Listed here are 14 crystals that contain copper together with their mean nearest-neighbour distance, formation energy and density of states near the Fermi level, each obtained from a PBEsol calculation in VASP 6.6.1. Calculations of this kind do not show whether all of these crystals can actually be made, and some of them exist only on paper.

| crystal | mean nearest-neighbour distance (Å) | formation energy (eV/atom) | DOS within 0.2 eV of the Fermi level (states/eV per atom) |
|---|---|---|---|
| Fe3Cu (Cmmm) | 2.4478 | 0.149 | 1.10 |
| Co4NiCu5 (Cm) | 2.4247 | 0.141 | 1.01 |
| Cu3IrN (Pm-3m) | 2.0643 | 0.461 | 0.73 |
| CdCu4S5 (R3m) | 2.2500 | -0.243 | 0.71 |
| Cu2IN (C2) | 2.0281 | 0.285 | 0.69 |
| MnCuAs (Pmm2) | 2.4421 | -0.020 | 0.63 |
| Co2Cu2AsP (P4mm) | 2.2435 | -0.091 | 0.63 |
| Cu3S2 (P4mm) | 2.2828 | -0.147 | 0.60 |
| LaCdCuPd (F-43m) | 2.9679 | -0.349 | 0.53 |
| BeCu2 (cubic Laves) | 2.4495 | 0.345 | 0.49 |
| In2CuSn2 (I4/mmm) | 2.9708 | 0.043 | 0.42 |
| GaCu3 (Pmmm) | 2.5421 | -0.073 | 0.30 |
| Cu2HgPbTe4 (I-42m) | 2.6311 | -0.069 | 0.29 |
| AlCu3 (Pmm2) | 2.5253 | -0.158 | 0.28 |

The largest mean nearest-neighbour distance in the set belongs to In2CuSn2 (2.9708 Å), and the smallest belongs to Cu2IN (2.0281 Å). On the whole, the density of states near the Fermi level runs against the mean nearest-neighbour distance. Where the mean nearest-neighbour distance is larger, the density of states near the Fermi level is usually lower. Among the crystals that break the pattern are Fe3Cu and Co2Cu2AsP, where a larger mean nearest-neighbour distance for Fe3Cu (2.4478 Å against 2.2435 Å) goes with a higher density of states near the Fermi level (1.10 states/eV per atom against 0.63 states/eV per atom).